### Maximum gap near the Fermi level and maximum atomic spin moment of point defects in crystals that contain gallium

Here we list maximum gap near the Fermi level and maximum atomic spin moment for 6 point defects in crystals that contain gallium. The calculations used PBEsol and were run in VASP. The crystal structures were relaxed with r2SCAN before these calculations.

```
crystal	crystal structure	defect	max. gap near the Fermi level (eV)	max. spin moment of an atom (μB)
GaF3	R-3c	Cd-doped, cell of 32 atoms	4.582	0.17
Sc2AlGaO6	R3	Al vacancy, cell of 39 atoms	4.273	0.40
MgGa2O4	Imma	Ga vacancy (4-fold site), cell of 27 atoms	1.977	0.57
AlGaB4N6	Cm	Pb-doped, cell of 72 atoms	1.864	0.21
Al2Ga3InN6	Cm	Ga vacancy (site 3 of 3), cell of 35 atoms	1.323	0.43
Ga3AsP2	P3m1	Ga vacancy (next to 4 P), cell of 23 atoms	0.835	0.12
```

The largest maximum atomic spin moment belongs to the Ga vacancy in MgGa2O4 (0.57 μB). The smallest maximum atomic spin moment belongs to the Ga vacancy in Ga3AsP2 (0.12 μB). The maximum atomic spin moment does not follow the maximum gap near the Fermi level in any clear way in these data.